Below, 10 crystals of the Cu3Au type are compared by their volume per atom and Poisson's ratio. Every entry is a calculated result, obtained with MACE-MPA-0 in MACE.

```
crystal  volume per atom (Å³)  Poisson's ratio
AuPt3                    16.1             0.39
InPt3                    16.7             0.36
AgPt3                    15.9             0.36
CuPt3                    14.7             0.35
NiTc3                    13.5             0.33
Ni3Ge                    11.4             0.31
Ni3Si                    10.8             0.30
LuIn3                    24.3             0.28
LaSc3                    27.7             0.25
ZrIr3                    15.9             0.25
```

The volume per atom ranges from 10.8 Å³ for Ni3Si to 27.7 Å³ for LaSc3. The volume per atom and the Poisson's ratio appear to vary independently of each other within this set. With volumes per atom of 16.1 Å³ and 15.9 Å³, AuPt3 and ZrIr3 are close in volume per atom. In Poisson's ratio they are far apart, at 0.39 and 0.25.